Calculated values of band gaps are given for 8 crystals of three elements. The calculations used B3LYP in VASP. The crystal structures had been relaxed beforehand with LDA. Mean atomic masses are given for reference and follow from the formulae.

\begin{tabular}{lrrr}
\hline
crystal & structure & band gap (eV) & mean atomic mass (u) \\
\hline
SnPbO3 & Amm2 & 3.169 & 74.8 \\
NaBiO3 & R3c & 1.972 & 56.0 \\
ScTaO4 & P-4m2 & 4.464 & 48.3 \\
HfSi2N4 & R3m & 4.148 & 41.5 \\
SrTiO3 & cubic perovskite & 3.692 & 36.7 \\
NaNbO3 & R3c & 4.545 & 32.8 \\
Si7PbC8 & P3m1 & 1.443 & 31.2 \\
Si7GeC8 & P3m1 & 3.148 & 22.8 \\
\hline
\end{tabular}

The data show no evident relation between the band gap and the mean atomic mass. Values of band gap range from 1.443 eV for Si7PbC8 to 4.545 eV for NaNbO3. Compare SnPbO3 and Si7GeC8: close in band gap (3.169 eV, 3.148 eV), they are well apart in mean atomic mass (74.8 u, 22.8 u).